Calculated elastic constant C11 and mean nearest-neighbour distance of crystals with the zinc-blende structure

This table gives the elastic constant C11 and mean nearest-neighbour distance of 17 crystals with the zinc-blende structure as calculated with PBEsol in VASP 6.6.1.

| crystal | C11 (GPa) | mean nearest-neighbour distance (Å) |
|---|---|---|
| SiC | 389.14 | 1.888 |
| GeC | 328.84 | 1.976 |
| BAs | 276.64 | 2.069 |
| SnC | 209.30 | 2.180 |
| BSb | 192.73 | 2.266 |
| ZrC | 179.52 | 2.186 |
| ZnO | 169.54 | 1.974 |
| SiGe | 138.10 | 2.398 |
| ZnS | 106.36 | 2.320 |
| TaGe | 104.45 | 2.508 |
| PdSi | 99.12 | 2.331 |
| HgS | 70.72 | 2.550 |
| CuCl | 70.46 | 2.293 |
| HgSe | 61.29 | 2.661 |
| MgSe | 59.13 | 2.571 |
| AgI | 39.03 | 2.792 |
| CaTe | 28.33 | 3.038 |

Crystals with a higher elastic constant C11 tend to have a smaller mean nearest-neighbour distance. The elastic constant C11 of SnC is higher than that of ZnO, 209.30 GPa compared with 169.54 GPa, and still its mean nearest-neighbour distance is larger: 2.180 Å for SnC, 1.974 Å for ZnO. The mean nearest-neighbour distance spans from 1.888 Å for SiC to 3.038 Å for CaTe.